**Screening of crystals of space group P3m1 that contain sulfur: minimum direct gaps**

Listed below are the minimum direct gaps of 6 crystals of space group P3m1 that contain sulfur, as obtained from calculations at the LDA level with GPAW with local orbitals. The calculations were performed on structures that had been relaxed with PBEsol beforehand. The mean atomic mass given in the table is not a calculated quantity. It follows directly from the chemical formula.

```
crystal,mean atomic mass (u),minimum direct gap (eV)
BeHgS2,68,0.64
BeSnS2,48,0.68
ZnCd2S3,64,1.03
CdZnS2,60,1.13
MgCd2S3,58,1.36
ZnBeS2,35,3.06
```

In the majority of cases, the crystals of higher mean atomic mass are those of smaller minimum direct gap. An exception is CdZnS2. Its mean atomic mass (60 u) is higher than that of BeSnS2 (48 u), yet its minimum direct gap, 1.13 eV, is larger than the 0.68 eV of BeSnS2. The minimum direct gap ranges from 0.64 eV for BeHgS2 to 3.06 eV for ZnBeS2.